Band gaps of crystals that contain oxygen

We calculate the band gaps of 17 crystals that contain oxygen. We use PBE and run the calculations in GPAW 26.7.0. The table below shows the results. The crystal structures come from an earlier relaxation with LDA. The formula fixes the mean atomic mass. The calculations do not produce it.

| crystal | band gap (eV) | mean atomic mass (u) |
|---|---|---|
| Hf2TiWO8 (Cmmm) | 0.000 | 59.7 |
| CaNbSO2 (P4/mmm) | 0.000 | 39.4 |
| Sr2TiNbO6 (P4/mmm) | 0.000 | 41.2 |
| CaPt3PbO8 (R3m) | 0.375 | 73.9 |
| GaInCd3SnO8 (Cm) | 0.496 | 54.9 |
| GaInCd3GeO8 (Cm) | 0.540 | 51.6 |
| Ga2Cd3SnO8 (Cm) | 0.641 | 51.7 |
| TiCl2O (P4/mmm) | 1.274 | 33.7 |
| TaAg3Sb2O9 (P-3m1) | 1.407 | 59.5 |
| ZrTiPb2O6 (P4mm) | 1.672 | 64.9 |
| TiSiN2O (Cc) | 2.465 | 24.0 |
| Sr2ZrTiO6 (P4/mmm) | 2.492 | 41.0 |
| KNO3 (Pmmn) | 3.092 | 20.2 |
| Cs2Zn2B2As3PO16 (P1) | 3.982 | 35.8 |
| NaScO2 (R-3m) | 4.124 | 25.0 |
| Si2GeO6 (C222) | 4.833 | 25.0 |
| SiO2 (P3_221) | 6.041 | 20.0 |

The table shows a trend. The mean atomic mass is usually lower in crystals whose band gap is larger. CaNbSO2 has a band gap of 0.000 eV and a mean atomic mass of 39.4 u. ZrTiPb2O6 has a larger band gap, 1.672 eV. Its mean atomic mass, 64.9 u, is nonetheless higher. This pair goes against the trend. Another exception comes from TaAg3Sb2O9 and Sr2TiNbO6. The band gap of TaAg3Sb2O9 is 1.407 eV, and that of Sr2TiNbO6 is 0.000 eV. So TaAg3Sb2O9 has the larger band gap. Still, its mean atomic mass of 59.5 u is higher than the 41.2 u of Sr2TiNbO6. Group the crystals. Those that contain silicon (3 of them) average 4.446 eV in band gap. The remaining ones average 1.435 eV. Expect the band gaps from PBE to be smaller than measured ones, as they usually are.